## Crystals of space group P-6m2 that contain boron compared by formation energy and volume per atom

Using VASP with PBE, we computed the formation energy and volume per atom of 9 crystals of space group P-6m2 that contain boron. The table summarizes the results.

```
crystal	formation energy (eV/atom)	volume per atom (Å³)
ZrWB4	-0.491	10.1
AlBC	0.165	9.8
VWB4	-0.496	8.8
CrMoB4	-0.422	8.5
Cd3Ge3B2C2	0.892	16.0
TaWB4	-0.495	9.5
GaBC	0.242	11.0
TaMoB4	-0.543	9.5
InBC	0.419	12.5
```

Crystals with a higher formation energy tend to have a larger volume per atom as well. Compare CrMoB4 and TaMoB4: CrMoB4 has the higher formation energy, -0.422 eV/atom against -0.543 eV/atom, yet its volume per atom of 8.5 Å³ is smaller than the 9.5 Å³ found for TaMoB4. Mean volume per atom: 12.3 Å³ for the 4 crystals that contain carbon, 9.3 Å³ for the others.